In the table I have put together the change in volume per atom, distance to the site's neighbours and density of states near the Fermi level of 16 point defects in crystals that contain aluminium. I calculated every value myself in the unnamed code at the HSE06 level.

\begin{tabular}{lrrrrr}
\hline
crystal & crystal structure & defect & change in volume (\%) & mean distance to neighbours (Å) & DOS within 0.4 eV of the Fermi level (states/eV per atom) \\
\hline
AlNi & CsCl type & 3.12\% Hf & 1.3 & 2.5554 & 0.3 \\
AlRu & CsCl type & 25\% Sb & 5.3 & 2.6184 & 0.3 \\
AlPt3 & Cu3Au type & Au-doped, cell of 32 atoms & 0.6 & 2.7762 & 0.5 \\
Al3Ir & P6\_3/mmc & 4.17\% Ga & 0.1 & 2.7567 & 0.2 \\
Al5Mo & R-3c & V-doped, cell of 48 atoms & -0.2 & 2.7525 & 0.2 \\
AlCo2Si2 & P-3m1 & In-doped, cell of 45 atoms & 1.6 & 2.4546 & 0.2 \\
AlPt & P2\_13 & Au-doped, cell of 64 atoms & 0.3 & 2.6702 & 0.1 \\
AlIr & CsCl type & 3.12\% Pb & 1.4 & 2.6765 & 0.3 \\
Al & I4/mmm & 3.12\% Ir & -2.1 & 2.7637 & 0.3 \\
TaAl3 & I4/mmm & Sc-doped, cell of 36 atoms & 1.2 & 2.8483 & 0.2 \\
Al2GaCo3 & P4/mmm & Cu-doped, cell of 24 atoms & -0.4 & 2.4774 & 0.2 \\
Ti2AlC & P6\_3/mmc & Nb-doped, cell of 32 atoms & 0.3 & 2.1367 & 0.3 \\
TiAl3 & I4/mmm & 4.17\% Hg & 1.1 & 2.8147 & 0.3 \\
ZrAl2Ga & I4/mmm & Zn-doped, cell of 36 atoms & 0.1 & 2.9226 & 0.3 \\
Sc2AlSi2 & P4/mbm & Tl-doped, cell of 30 atoms & 1.5 & 2.7480 & 0.3 \\
MnAl12 & Im-3 & In-doped, cell of 26 atoms & 1.9 & 2.8556 & 0.2 \\
\hline
\end{tabular}

For these crystals, knowing the change in volume per atom does not tell me much about the density of states near the Fermi level.